Formation energy, volume per atom and density of crystals of space group P-4m2 that contain sulfur from calculation

The table below lists the formation energy, volume per atom and density of 17 crystals of space group P-4m2 that contain sulfur, all of which were calculated with MACE-MPA-0 in MACE 0.3.16.

<table>
<tr><th>crystal</th><th>formation energy (eV/atom)</th><th>volume per atom (Å³)</th><th>density (g/cm³)</th></tr>
<tr><td>Pb2SeS</td><td>-0.3869</td><td>38.65</td><td>5.6</td></tr>
<tr><td>Hg2TeS</td><td>-0.1424</td><td>32.01</td><td>7.3</td></tr>
<tr><td>HgPbS2</td><td>-0.2068</td><td>31.60</td><td>6.2</td></tr>
<tr><td>Hg2SeS</td><td>-0.1741</td><td>29.08</td><td>7.3</td></tr>
<tr><td>ZnHgTeS</td><td>-0.3529</td><td>28.15</td><td>6.3</td></tr>
<tr><td>ZrSnS4</td><td>-0.7275</td><td>22.23</td><td>4.2</td></tr>
<tr><td>HfSnS4</td><td>-0.7416</td><td>22.09</td><td>5.3</td></tr>
<tr><td>Zn2SeS</td><td>-0.7590</td><td>21.94</td><td>4.6</td></tr>
<tr><td>Zr3HfS8</td><td>-1.3052</td><td>20.93</td><td>4.7</td></tr>
<tr><td>ZrHfS4</td><td>-1.3038</td><td>20.79</td><td>5.3</td></tr>
<tr><td>Zr2HfSiS8</td><td>-0.9786</td><td>20.55</td><td>4.3</td></tr>
<tr><td>Zr2HfTiS8</td><td>-1.2104</td><td>20.09</td><td>4.6</td></tr>
<tr><td>Hf3TiS8</td><td>-1.2078</td><td>19.95</td><td>5.8</td></tr>
<tr><td>Al3CuP2S2</td><td>-0.6973</td><td>19.86</td><td>2.8</td></tr>
<tr><td>ZrTiS4</td><td>-1.1195</td><td>19.22</td><td>3.8</td></tr>
<tr><td>ZrSO</td><td>-2.0993</td><td>19.16</td><td>4.0</td></tr>
<tr><td>ZnBeS2</td><td>-0.9126</td><td>17.20</td><td>3.3</td></tr>
</table>

Crystals with a larger volume per atom tend to have a higher density as well, although the trend is not strict. One pair that departs from this trend is ZrSnS4 and Hf3TiS8. Although the volume per atom of ZrSnS4 is larger (22.23 Å³ compared with 19.95 Å³), its density of 4.2 g/cm³ is lower than the 5.8 g/cm³ found for Hf3TiS8. The density of each crystal equals its mean atomic mass divided by its volume per atom, and with u and Å³ as units, the factor 1.6605 turns this into g/cm³. Although the volume per atom is almost identical for Hf3TiS8 (19.95 Å³) and Al3CuP2S2 (19.86 Å³), their density differs markedly, at 5.8 g/cm³ against 2.8 g/cm³.